Let's start with the table. It has 10 crystals of three elements, and the band gap, Debye temperature, Poisson's ratio and shear modulus for each come from calculations with PBEsol in Quantum ESPRESSO 7.5.

```
crystal,band gap (eV),elastic Debye temperature (K),Poisson's ratio,shear modulus (GPa)
Li8Te3S (Pm-3m),2.2,313,0.21,21.60
Si3GeO8 (R-3),2.9,1046,0.23,201.16
CaCd2P2 (P-3m1),0.8,326,0.25,37.81
Pb2TeSe (P4/mmm),0.0,193,0.26,28.04
TiRu4Si3 (Im-3m),0.3,573,0.28,142.84
Zr2SN2 (P-3m1),0.5,529,0.29,84.44
Y3MgTl2 (P-3m1),0.0,223,0.29,29.48
Al2PN (P-4m2),0.0,629,0.29,59.95
RuWO4 (Cmmm),0.0,540,0.32,114.63
NbMoSi (P3m1),0.0,330,0.38,45.79
```

A crystal with a larger band gap here usually has a lower Poisson's ratio, though it isn't a strict rule. Against the trend, Zr2SN2 has a larger band gap than Pb2TeSe, 0.5 eV against 0.0 eV, and a Poisson's ratio that is higher, 0.29 against 0.26.